Crystals that contain zinc, elastic constant C12, Young's modulus, density and mean nearest-neighbour distance from calculation

We report calculated elastic constant C12, Young's modulus, density and mean nearest-neighbour distance for 10 crystals that contain zinc. Calculations used PET-MAD-S 1.6+D3(BJ) in UPET.

```
crystal        structure  C12 (GPa)  Young's modulus (GPa)  density (g/cm³)  mean nearest-neighbour distance (Å)
Zn3CdBr2Cl6         P3m1       32.5                  32.21              4.1                               2.5344
Zn4Te3Se             R3m       34.1                  65.40              5.7                               2.5563
Zn7Se2S5           I-4m2       34.2                  85.90              4.6                               2.3444
ZnTe         zinc blende       39.7                  62.98              5.7                               2.6293
ZnSe                 R3m       45.5                  75.87              5.4                               2.4387
ZnSe         zinc blende       50.5                  78.91              5.4                               2.4392
ZnS          zinc blende       64.2                  89.99              4.2                               2.3217
Zn2NCl              P3m1       67.6                  82.33              4.6                               2.0307
ZnO          zinc blende      138.8                 105.94              5.8                               1.9645
ZnMoN2          P6_3/mmc      181.1                 353.27              8.2                               2.1190
```

The elastic constant C12 ranges from 32.5 GPa for Zn3CdBr2Cl6 to 181.1 GPa for ZnMoN2. In most cases the Young's modulus is higher where the elastic constant C12 is higher. For ZnSe (R3m) and Zn7Se2S5 the trend does not hold: ZnSe (R3m) has the higher elastic constant C12 (45.5 GPa, 34.2 GPa for Zn7Se2S5), and its Young's modulus of 75.87 GPa is lower than the 85.90 GPa of Zn7Se2S5.